I computed band gap, minimum optical phonon frequency, elastic constant C12 and transverse speed of sound for 9 crystals of four elements with RPBE, using SIESTA. The results are in the table.

| crystal | structure | band gap (eV) | min. optical phonon at Γ (cm⁻¹) | C12 (GPa) | transverse speed of sound (km/s) |
|---|---|---|---|---|---|
| TiCdSO2 | P4/mmm | 0.000 | -259.0 | 109.65 | 3.49 |
| MgHgTeSe | R3m | 0.178 | 22.2 | 28.68 | 1.50 |
| RbPb2PBr2 | P-6m2 | 0.392 | 29.1 | 18.65 | 1.49 |
| ScGaCu2O4 | P-3m1 | 0.783 | 49.7 | 62.35 | 2.98 |
| Zr4Co4Sb3As | P-43m | 1.052 | 99.9 | 71.95 | 3.16 |
| Mg2Zn3Cd2Se7 | R3m | 1.082 | 24.4 | 35.59 | 2.05 |
| Cs2TaNbO6 | P4/mmm | 1.256 | -410.5 | 78.73 | 3.86 |
| Na2TaNbO6 | P4/mmm | 1.545 | -188.3 | 68.87 | 4.43 |
| TaNbAg2O6 | R3 | 2.230 | 55.6 | 91.37 | 2.08 |

Of all entries, TiCdSO2 has the highest elastic constant C12 (109.65 GPa) and RbPb2PBr2 the lowest (18.65 GPa). A higher elastic constant C12 tends to go with a higher transverse speed of sound, though not in every case. One exception: TaNbAg2O6 has a higher elastic constant C12 than Na2TaNbO6, 91.37 GPa against 68.87 GPa, but its transverse speed of sound is lower, 2.08 km/s against 4.43 km/s. I split the table: 5 crystals contain oxygen, with a mean elastic constant C12 of 82.19 GPa. The rest have a mean of 38.72 GPa.

Negative values in the table stand for imaginary frequencies. Where one appears, I take the structure to be unstable in this form.